Electron affinity, ionisation energy and band gap of films that contain oxygen

In the following table, 7 films that contain oxygen are compared by their electron affinity, ionisation energy and band gap. These values come from calculations with r2SCAN in the unnamed code. For the relaxation of the crystal structures, LDA was used, a different method from the one behind these values.

```
crystal         crystal structure                     film  electron affinity (eV)  ionisation energy (eV)  band gap (eV)
Ga2O3(001)                   C2/m                    5.6 Å                   4.870                     7.1          2.195
CdO(10-10)               wurtzite                    6.2 Å                   5.123                     6.0          0.875
MgSiO3(11-20)                 R-3                    7.1 Å                   2.597                     6.9          4.341
MnO2(100)                       –    9 Å, O at the surface                   6.806                     7.2          0.395
Cd3NiO4(10-10)                  –  12 Å, Ni at the surface                   5.300                     5.6          0.265
MgCd3O4(10-10)                  –  12 Å, Mg at the surface                   4.445                     5.3          0.861
TiVO4(010)                   Cmmm                    6.4 Å                   5.019                     5.4          0.354
```

Of the crystals in the table, MgSiO3(11-20) has the largest band gap, at 4.341 eV, and Cd3NiO4(10-10) has the smallest band gap, at 0.265 eV. Crystals with a larger band gap mostly have a smaller electron affinity, although this is a tendency and not a strict rule. Ga2O3(001) and MgCd3O4(10-10) go against this tendency. Ga2O3(001) has the larger band gap of the two (2.195 eV against 0.861 eV), but its electron affinity (4.870 eV) is larger than that of MgCd3O4(10-10) (4.445 eV).